For 12 crystals that contain phosphorus, the effective hole mass, minimum direct gap and effective electron mass were calculated with WC in SIESTA. The values are given below. Geometries: relaxed earlier with PBEsol. Values of mean atomic mass follow directly from the chemical formula.

```
crystal     structure  hole mass (mₑ)  minimum direct gap (eV)  electron mass (mₑ)  mean atomic mass (u)
LaIn2PO6        P-3m1           2.719                      1.9                1.34                  49.6
SiP2O7         P6_3/m           1.811                      6.1                0.68                  20.2
Li16Ta2P8O        R-3           1.128                      1.9                0.51                  27.3
AlGa4AsP4         R3m           0.216                      1.4                0.38                  50.5
Al4GaAs2P3        R3m           0.263                      1.7                0.33                  42.0
Al4AsP3           R3m           0.382                      2.1                0.32                  34.5
Al3As2P          P3m1           0.278                      2.2                0.31                  43.6
AlGa2As2P          C2           0.176                      1.3                0.10                  57.9
AlIn5P6         P-4m2           0.171                      1.0                0.08                  65.6
GaIn4P5           R3m           0.144                      0.5                0.07                  68.4
Ga5SbAs2P2       Imm2           0.102                      0.5                0.05                  68.2
Ga5As4P           R3m           0.103                      0.7                0.05                  67.9
```

- As a rule, the effective electron mass rises with the effective hole mass in this table.
- Al4AsP3 and AlGa4AsP4 run against this. Al4AsP3 has the larger effective hole mass (0.382 mₑ against 0.216 mₑ), but its effective electron mass, 0.32 mₑ, is smaller than the 0.38 mₑ of AlGa4AsP4.
- The 3 crystals that contain oxygen have a mean effective hole mass of 1.886 mₑ, the others one of 0.204 mₑ.
- Effective hole mass: maximum for LaIn2PO6 (2.719 mₑ), minimum for Ga5SbAs2P2 (0.102 mₑ).